**Density of states near the Fermi level and mean nearest-neighbour distance for crystals that contain chromium**

Calculated values of density of states near the Fermi level and mean nearest-neighbour distance for 18 crystals that contain chromium follow. Method: PBE. Program: GPAW 26.7.0. Mean atomic mass is taken from the formula, not from the calculations.

| crystal | mean atomic mass (u) | DOS within 0.2 eV of the Fermi level (states/eV per atom) | mean nearest-neighbour distance (Å) |
|---|---|---|---|
| CrO2 (P4_2/mnm) | 28.00 | 0.2 | 1.911 |
| VCrCl2F6 (Fm-3m) | 28.78 | 1.2 | 2.132 |
| TiCrN2 (P4/mmm) | 31.97 | 0.3 | 2.091 |
| VCrH (Cm) | 34.65 | 0.6 | 1.788 |
| Cr3AlN (Pm-3m) | 39.40 | 1.1 | 2.072 |
| NbCr2Si6 (C222) | 40.60 | 0.4 | 2.484 |
| TiCrS2 (P-3m1) | 41.00 | 0.8 | 2.444 |
| CrP (NiAs type) | 41.48 | 0.6 | 2.328 |
| CrMoN2 (Pmm2) | 43.99 | 0.7 | 2.097 |
| Zr2CrSi6 (C222) | 44.77 | 0.3 | 2.557 |
| Nb2CrN3 (Immm) | 46.64 | 0.5 | 2.119 |
| MnCrTl2Cl6 (P4/mmm) | 72.84 | 0.1 | 2.692 |
| MnCrTe2 (R3m) | 90.53 | 0.5 | 2.714 |
| TaCrSe4 (Cmmm) | 91.47 | 0.4 | 2.511 |
| CrSb2 (I4/mcm) | 98.51 | 0.5 | 2.842 |
| CrAuSe2 (P-3m1) | 101.73 | 0.2 | 2.663 |
| Cr2Tl (I4/mmm) | 102.79 | 1.0 | 2.571 |
| CrW2 (P-3m1) | 139.89 | 0.9 | 2.593 |

Range of the density of states near the Fermi level: from 0.1 states/eV per atom for MnCrTl2Cl6 to 1.2 states/eV per atom for VCrCl2F6. No clear relation between the density of states near the Fermi level and the mean nearest-neighbour distance is seen in this table.